**Electron affinity and layer spacing of sheets that contain cadmium**

The table below lists the electron affinity and layer spacing of 9 sheets that contain cadmium, all calculated with PBE+D3(BJ) in GPAW 26.7.0.

```
crystal                         form  electron affinity (eV)  layer spacing (Å)
CdF2     parallel, F over a deeper F                     5.3             4.2994
CdGeI6                      3 layers                     5.9             6.8390
CaCdBr4                     2 layers                     4.1             6.3410
CdCl2           parallel, Cl over Cd                     4.2             5.9104
CdGeI4                      2 layers                     4.0             6.8813
CdPbI4                      2 layers                     3.9             6.9095
CdBr2                       3 layers                     4.2             6.3385
CdHgCl4                     2 layers                     5.0             5.8927
CdI2                        2 layers                     3.9             6.8613
```

The layer spacing alone does not settle the electron affinity. For CdGeI6 and CdGeI4, the layer spacing is 6.8390 Å and 6.8813 Å, nearly equal, but the electron affinity is 5.9 eV and 4.0 eV. As a rule, a larger layer spacing tends to come with a smaller electron affinity in this table, though not in every case. An exception appears with CdGeI6 and CdCl2. Although CdGeI6 has the larger layer spacing (6.8390 Å against 5.9104 Å), its electron affinity of 5.9 eV is larger than the 4.2 eV of CdCl2.